Listed below are the defect formation energy and maximum shift of a host atom of 9 point defects in crystals that contain lutetium. All values are calculated, with PBEsol as the method and the unnamed code as the program.

```json
[
  {"crystal": "Lu2NbVO8", "crystal structure": "I-4", "defect": "Li interstitial, cell of 25 atoms", "defect formation energy (eV)": -0.34, "max. shift of a host atom (Å)": 0.17},
  {"crystal": "Ba2LuCu3O6", "crystal structure": "P4/mmm", "defect": "O vacancy (5-fold site), cell of 47 atoms", "defect formation energy (eV)": 4.16, "max. shift of a host atom (Å)": 0.08},
  {"crystal": "LuInAsCl", "crystal structure": "–", "defect": "Cl vacancy, sheet, cell of 35 atoms", "defect formation energy (eV)": 4.31, "max. shift of a host atom (Å)": 0.02},
  {"crystal": "LuTe2", "crystal structure": "P4/nmm", "defect": "Lu interstitial, cell of 25 atoms", "defect formation energy (eV)": 5.29, "max. shift of a host atom (Å)": 0.74},
  {"crystal": "La2LuScO6", "crystal structure": "Pm", "defect": "O vacancy (site 4 of 6), cell of 29 atoms", "defect formation energy (eV)": 6.23, "max. shift of a host atom (Å)": 0.18},
  {"crystal": "LuSc2F9", "crystal structure": "Cmmm", "defect": "F vacancy (site 3 of 4), cell of 23 atoms", "defect formation energy (eV)": 6.52, "max. shift of a host atom (Å)": 0.33},
  {"crystal": "SrLu2O4", "crystal structure": "Cmcm", "defect": "Kr interstitial, cell of 29 atoms", "defect formation energy (eV)": 6.97, "max. shift of a host atom (Å)": 1.88},
  {"crystal": "La2LuYO6", "crystal structure": "Pm", "defect": "La vacancy (site 1 of 2), cell of 29 atoms", "defect formation energy (eV)": 12.03, "max. shift of a host atom (Å)": 0.76},
  {"crystal": "LaLuY2O6", "crystal structure": "Pm", "defect": "Y vacancy (4-fold site), cell of 29 atoms", "defect formation energy (eV)": 12.05, "max. shift of a host atom (Å)": 1.14}
]
```

The table shows a tendency for defect formation energy and maximum shift of a host atom to increase together, though not without exceptions. One departure from the trend concerns the Cl vacancy in LuInAsCl and the Li interstitial in Lu2NbVO8. With a defect formation energy of 4.31 eV, the Cl vacancy in LuInAsCl lies above the Li interstitial in Lu2NbVO8 at -0.34 eV, but its maximum shift of a host atom, 0.02 Å, is smaller than that of the Li interstitial in Lu2NbVO8, 0.17 Å. All defects considered are neutral. Their energies are given for atoms exchanged with the pure elements.